You'll find 13 crystals that contain cobalt listed below together with their density of states near the Fermi level and net spin moment per atom, each calculated with PBEsol using GPAW 26.7.0.

| crystal | DOS within 0.2 eV of the Fermi level (states/eV per atom) | net moment per atom (μB) |
|---|---|---|
| FeCo (P2/c) | 0.988 | 2.13 |
| Mn2CoO3 (P-3m1) | 0.674 | 1.85 |
| MnCo5Pd2 (I4/mmm) | 1.124 | 1.55 |
| Fe2Co2Ni3Pd (Pmm2) | 0.738 | 1.39 |
| FeCoNi2 (F-43m) | 1.094 | 1.38 |
| Co5NiIr2 (C2/m) | 1.253 | 1.12 |
| Co3SnO4 (P3m1) | 0.872 | 0.98 |
| CoNi2Pd (Pmm2) | 1.398 | 0.87 |
| CoAg (P4/nmm) | 0.757 | 0.80 |
| CoNi2Pt2 (Imm2) | 1.270 | 0.78 |
| CoCuPd (P-3m1) | 0.931 | 0.63 |
| CoRuBi2O6 (P4/mmm) | 0.710 | 0.29 |
| NaCoO2 (Pmmn) | 0.769 | 0.16 |

I can't see any clear relation between density of states near the Fermi level and net spin moment per atom in this table. Of all the crystals here, CoNi2Pd has the highest density of states near the Fermi level (1.398 states/eV per atom) and Mn2CoO3 the lowest (0.674 states/eV per atom).